For 15 crystals of space group P-6m2, the table gives transverse speed of sound and shear modulus. The values come from PET-OMAD-S calculations that I run in UPET.

\begin{tabular}{lrr}
\hline
crystal & transverse speed of sound (km/s) & shear modulus (GPa) \\
\hline
Na8MgIn3Pb4 & 1.3 & 8.4 \\
Sn2SbCl & 1.4 & 10.2 \\
Li7Mg & 2.2 & 3.6 \\
NiCu3 & 2.6 & 61.7 \\
Na2ZrWS4 & 2.6 & 36.0 \\
Zr4AlSn & 2.7 & 50.7 \\
TiTaSi2 & 3.0 & 72.3 \\
Os7Re & 3.2 & 225.1 \\
NiRu3 & 3.5 & 142.9 \\
Ti2IN & 3.6 & 82.9 \\
TaW2CN2 & 3.6 & 207.2 \\
Nb2SiC & 3.8 & 100.4 \\
Zr3MoN4 & 4.0 & 124.9 \\
Ta2Nb2VN5 & 4.3 & 201.9 \\
TiWN2 & 4.3 & 207.6 \\
\hline
\end{tabular}

Of all the crystals here, Os7Re comes out with the highest shear modulus (225.1 GPa), while Li7Mg has the lowest (3.6 GPa). I see a tendency for the shear modulus to be higher in crystals whose transverse speed of sound is higher. Compare Zr3MoN4 with Os7Re. The transverse speed of sound is 4.0 km/s for Zr3MoN4 and 3.2 km/s for Os7Re. The shear modulus is 124.9 GPa and 225.1 GPa. So Zr3MoN4 has the higher transverse speed of sound and yet the lower shear modulus. Averaged over the crystals that contain nitrogen, 5 in all, the shear modulus is 164.9 GPa. For the rest it is 71.1 GPa.